The values in the table are the outward shift of the neighbours and density of states near the Fermi level of 14 point defects in crystals that contain indium, each calculated with LDA in VASP.

| crystal | crystal structure | defect | mean outward shift of neighbours (Å) | DOS within 0.4 eV of the Fermi level (states/eV per atom) |
|---|---|---|---|---|
| In2Pt10AsP | Pmmm | P-on-In antisite, cell of 28 atoms | -0.026 | 0.32 |
| Ga2InSbAs2 | P3m1 | In-on-As antisite (next to 3 Ga and 1 In), cell of 24 atoms | 0.074 | 0.22 |
| Al3InC3 | P-6m2 | C vacancy (4-fold site), cell of 27 atoms | 0.139 | 0.19 |
| LiInO | Cmmm | In vacancy, −0.8% biaxial strain in the (110) plane, cell of 23 atoms | 0.342 | 0.13 |
| AlInSbP | R3m | Al-on-In antisite, cell of 28 atoms | -0.128 | 0.09 |
| InFeO3 | P6_3/mmc | O vacancy (3-fold site), cell of 29 atoms | 0.220 | 0.51 |
| In3Sb | Cu3Au type | Sb vacancy, cell of 31 atoms | -0.067 | 0.48 |
| YInAg4 | F-43m | Ag-on-Y antisite, cell of 24 atoms | -0.049 | 0.33 |
| GaInSb2 | P3m1 | In-on-Ga antisite, cell of 36 atoms | 0.126 | 0.06 |
| InBP2 | R3m | B-on-P antisite (3-fold site), cell of 28 atoms | -0.227 | 0.15 |
| Ga3InAs2N2 | Amm2 | Ga vacancy (site 1 of 2), cell of 31 atoms | 0.284 | 0.15 |
| AlIn2AsP2 | P-3m1 | Al vacancy, cell of 23 atoms | 0.077 | 0.49 |
| In3As2N | P3m1 | N-on-As antisite (site 2 of 2), cell of 24 atoms | -0.331 | 0.15 |
| In3Ni2 | P-3m1 | In-on-Ni antisite, cell of 30 atoms | 0.098 | 0.27 |

There was no obvious pattern connecting the density of states near the Fermi level to the outward shift of the neighbours in this set. Among these crystals, the In vacancy in LiInO had the largest outward shift of the neighbours, at 0.342 Å, and the N-on-As antisite in In3As2N the smallest, at -0.331 Å.